## Computed minimum direct gap and mean nearest-neighbour distance of selected crystals of space group R3m

The following entries cover 15 crystals of space group R3m. Their minimum direct gap and mean nearest-neighbour distance are calculated values, obtained with r2SCAN in the unnamed plane-wave code. Mean atomic masses are derived from the formulae, not from the calculations.

```json
[
  {"crystal": "RbClO3", "minimum direct gap (eV)": 5.665, "mean nearest-neighbour distance (Å)": 1.8079, "mean atomic mass (u)": 33.78},
  {"crystal": "CaTiO3", "minimum direct gap (eV)": 3.424, "mean nearest-neighbour distance (Å)": 1.9819, "mean atomic mass (u)": 27.19},
  {"crystal": "CaZn3O4", "minimum direct gap (eV)": 1.480, "mean nearest-neighbour distance (Å)": 1.9875, "mean atomic mass (u)": 37.53},
  {"crystal": "Be3CdSeS3", "minimum direct gap (eV)": 1.458, "mean nearest-neighbour distance (Å)": 2.1800, "mean atomic mass (u)": 39.32},
  {"crystal": "TiZnCO", "minimum direct gap (eV)": 1.403, "mean nearest-neighbour distance (Å)": 1.9148, "mean atomic mass (u)": 35.31},
  {"crystal": "TiZnCS", "minimum direct gap (eV)": 1.347, "mean nearest-neighbour distance (Å)": 2.0280, "mean atomic mass (u)": 39.33},
  {"crystal": "AlGa2InP4", "minimum direct gap (eV)": 1.343, "mean nearest-neighbour distance (Å)": 2.3892, "mean atomic mass (u)": 50.64},
  {"crystal": "ZnCdSe2", "minimum direct gap (eV)": 1.199, "mean nearest-neighbour distance (Å)": 2.5037, "mean atomic mass (u)": 83.93},
  {"crystal": "Al3InSb3As", "minimum direct gap (eV)": 1.099, "mean nearest-neighbour distance (Å)": 2.5952, "mean atomic mass (u)": 79.50},
  {"crystal": "K4ZnBiAs", "minimum direct gap (eV)": 0.925, "mean nearest-neighbour distance (Å)": 3.0192, "mean atomic mass (u)": 72.24},
  {"crystal": "Zn3Hg2S5", "minimum direct gap (eV)": 0.709, "mean nearest-neighbour distance (Å)": 2.3852, "mean atomic mass (u)": 75.76},
  {"crystal": "Al2Ga2Sb3As", "minimum direct gap (eV)": 0.693, "mean nearest-neighbour distance (Å)": 2.5824, "mean atomic mass (u)": 79.20},
  {"crystal": "ZnHgSeS", "minimum direct gap (eV)": 0.613, "mean nearest-neighbour distance (Å)": 2.4173, "mean atomic mass (u)": 94.25},
  {"crystal": "TiZnTeC", "minimum direct gap (eV)": 0.500, "mean nearest-neighbour distance (Å)": 2.1281, "mean atomic mass (u)": 63.21},
  {"crystal": "Si2Ge2Sn", "minimum direct gap (eV)": 0.156, "mean nearest-neighbour distance (Å)": 2.4412, "mean atomic mass (u)": 64.03}
]
```

There is a general tendency for the mean atomic mass to be higher in crystals with a larger mean nearest-neighbour distance. One exception is K4ZnBiAs: its mean nearest-neighbour distance of 3.0192 Å is larger than the 2.4173 Å of ZnHgSeS, but its mean atomic mass, 72.24 u, is lower than that of ZnHgSeS, 94.25 u. Although the mean nearest-neighbour distance of AlGa2InP4 (2.3892 Å) is close to that of ZnHgSeS (2.4173 Å), the mean atomic mass is 50.64 u for the one and 94.25 u for the other.